**Table of formation energy and band gap on the k-point mesh for crystals of space group I4_1/amd**

I ran PBE+U calculations in VASP for 8 crystals of space group I4_1/amd, and the table gives their formation energy and band gap on the k-point mesh. A gap below 0.1 eV counts as zero.

```
crystal,formation energy (eV/atom),gap on the k-point mesh (eV)
EuCo9Ge2,-0.05,0.00
EuZnSi2,-0.31,0.00
Eu2Pt6As3,-0.69,0.00
Zn2Co2OF6,-2.17,1.59
Cr2Hg2OF6,-2.21,0.00
MgMnO2,-2.51,2.18
MgCr2O4,-2.63,3.16
DyVO4,-3.22,2.99
```

Averaged over the 5 crystals that contain oxygen, the band gap on the k-point mesh is 1.98 eV. For the rest it is 0.00 eV. Crystals with a larger band gap on the k-point mesh mostly have a lower formation energy. The tendency does not hold for Zn2Co2OF6 and Cr2Hg2OF6. With 1.59 eV against 0.00 eV, Zn2Co2OF6 has the larger band gap on the k-point mesh, but its formation energy, -2.17 eV/atom, is higher than that of Cr2Hg2OF6, -2.21 eV/atom.